Minimum direct gaps of crystals of space group Pmm2 that contain nitrogen, calculated values

The following table gives the minimum direct gaps for 6 crystals of space group Pmm2 that contain nitrogen. These values come from HSE06@PBE calculations carried out in GPAW 26.7.0. The calculations start from structures previously relaxed with PBE. No calculation enters the mean atomic mass, which is fixed by the chemical formula.

| crystal | minimum direct gap (eV) | mean atomic mass (u) |
|---|---|---|
| BC2N | 3.10 | 12 |
| Al2GaInN4 | 2.24 | 37 |
| Al3Ga3P5N | 1.87 | 38 |
| YAl2InN4 | 1.47 | 39 |
| TaNb3N4 | 1.28 | 64 |
| Al3Ga3As5N | 1.20 | 57 |

Where the minimum direct gap is larger, the mean atomic mass is usually lower. The trend does not hold for TaNb3N4 and Al3Ga3As5N. Although the minimum direct gap of TaNb3N4 is larger (1.28 eV compared with 1.20 eV), its mean atomic mass is higher, at 64 u against 57 u. The minimum direct gap spans from 1.20 eV for Al3Ga3As5N to 3.10 eV for BC2N.